Calculated density and volume per atom for elemental crystals

The table below lists density and volume per atom for 11 elemental crystals, calculated with PBE in the unnamed plane-wave code.

```
crystal        density (g/cm³)  volume per atom (Å³)
Pt (P-6m2)               20.62                 15.71
Os (I4_1/amd)            19.63                 16.09
As (fcc)                  6.44                 19.33
Ge (Pccn)                 5.39                 22.39
Ti (P6/mmm)               4.63                 17.16
B (P3_112)                2.27                  7.90
Si (P4_2/mmc)             2.19                 21.29
Al (diamond)              1.62                 27.68
Na (Pnma)                 0.99                 38.41
Na (Ia-3)                 0.90                 42.58
Li (P4/mbm)               0.55                 20.86
```

Density generally runs against volume per atom: crystals whose volume per atom is larger mostly have a lower density. As and B do not fit this pattern. Volume per atom is larger for As (19.33 Å³ against 7.90 Å³), while its density is higher (6.44 g/cm³ against 2.27 g/cm³). As has the larger volume per atom, yet it is denser than B. The reason is the mean atomic mass: 74.9 u for As against 10.8 u for B. Another exception: Al has a larger volume per atom than Li (27.68 Å³ versus 20.86 Å³), while its density is higher (1.62 g/cm³ versus 0.55 g/cm³). Al is denser than Li despite its larger volume per atom. Its atoms have a mean mass of 27.0 u, compared with 6.9 u for Li, and that accounts for the difference.